# Point defects in crystals that contain zinc: substitution energy and density of states near the Fermi level

Here we collect the substitution energy and density of states near the Fermi level of 12 point defects in crystals that contain zinc. The values come from calculations with PBE, run in VASP.

| crystal | crystal structure | defect | substitution energy (eV) | DOS within 0.4 eV of the Fermi level (states/eV per atom) |
|---|---|---|---|---|
| VZn3 | Cu3Au type | Ga-doped, cell of 32 atoms | −0.51 | 0.51 |
| Mg3ZnN | Pm-3m | In-doped, cell of 35 atoms | −0.06 | 0.32 |
| ZnAgPt2 | P4/mmm | Au-doped, cell of 32 atoms | 0.01 | 0.38 |
| ZrZnP | P-62m | As-doped, cell of 27 atoms | 0.43 | 0.54 |
| ZnAl3 | Cu3Au type | Cd-doped, cell of 32 atoms | 0.47 | 0.39 |
| Zn2Al5 | C2/m | Hg-doped, cell of 35 atoms | 0.47 | 0.36 |
| ZnAl6 | R-3m | Si-doped, cell of 28 atoms | 0.49 | 0.36 |
| Zn2NiCu | Pmmm | Fe-doped, −2.4% biaxial strain in the (010) plane, cell of 32 atoms | 0.75 | 0.41 |
| ZnAl4Pd | I422 | Cd-doped, cell of 24 atoms | 0.96 | 0.35 |
| ZnBe4Pd | F-43m | In-doped, cell of 24 atoms | 1.03 | 0.16 |
| Ca2ZnGe3H2 | Pm | Li-doped, cell of 32 atoms | 1.50 | 0.11 |
| ZnPd | P4/mmm | In-doped, cell of 32 atoms | 1.76 | 0.29 |

The substitution energy tends to fall as the density of states near the Fermi level rises. When the density of states near the Fermi level is higher, the substitution energy is mostly lower. Fe-doped Zn2NiCu and In-doped Mg3ZnN go against this trend. Fe-doped Zn2NiCu has the higher density of states near the Fermi level of the two, 0.41 states/eV per atom against 0.32 states/eV per atom. Yet its substitution energy is higher: 0.75 eV against −0.06 eV. The defect energies assume neutral defects. Atoms are exchanged with the pure elements.